This table gives the electron affinity, band gap and ionisation energy of 7 films with (100) faces that contain oxygen. The figures were calculated, using r2SCAN within VASP 6.6.1. Structural relaxation was carried out earlier with PBEsol and not repeated for these calculations.

```json
[
  {"crystal": "Zr3Se2O4(100)", "crystal structure": "–", "film": "8 Å, Se at the surface", "electron affinity (eV)": 5.022, "band gap (eV)": 1.0, "ionisation energy (eV)": 5.98},
  {"crystal": "NbAlO4(100)", "crystal structure": "C2/m", "film": "11.6 Å", "electron affinity (eV)": 4.255, "band gap (eV)": 3.8, "ionisation energy (eV)": 8.05},
  {"crystal": "ZrO2(100)", "crystal structure": "P4_2/nmc", "film": "5.4 Å", "electron affinity (eV)": 1.892, "band gap (eV)": 3.0, "ionisation energy (eV)": 4.94},
  {"crystal": "NbGaO4(100)", "crystal structure": "C2/m", "film": "11.9 Å", "electron affinity (eV)": 4.322, "band gap (eV)": 3.7, "ionisation energy (eV)": 8.03},
  {"crystal": "SiO2(100)", "crystal structure": "P4_12_12", "film": "7.6 Å", "electron affinity (eV)": 2.074, "band gap (eV)": 6.4, "ionisation energy (eV)": 8.44},
  {"crystal": "HfSiO4(100)", "crystal structure": "P4/nbm", "film": "5.0 Å", "electron affinity (eV)": 2.681, "band gap (eV)": 5.1, "ionisation energy (eV)": 7.79},
  {"crystal": "Hf3SiO8(100)", "crystal structure": "Cmmm", "film": "9.9 Å", "electron affinity (eV)": 4.410, "band gap (eV)": 2.3, "ionisation energy (eV)": 6.70}
]
```

Of the crystals listed, SiO2(100) has the largest band gap (6.4 eV) and Zr3Se2O4(100) the smallest (1.0 eV). The ionisation energy and the band gap tend to rise together: a higher ionisation energy mostly goes with a larger band gap. Compare Zr3Se2O4(100) with ZrO2(100). The ionisation energy is 5.98 eV for Zr3Se2O4(100) and 4.94 eV for ZrO2(100), so Zr3Se2O4(100) has the higher ionisation energy, but its band gap is smaller: 1.0 eV against 3.0 eV. The 3 crystals that contain silicon have a mean band gap of 4.6 eV, the others a mean of 2.9 eV.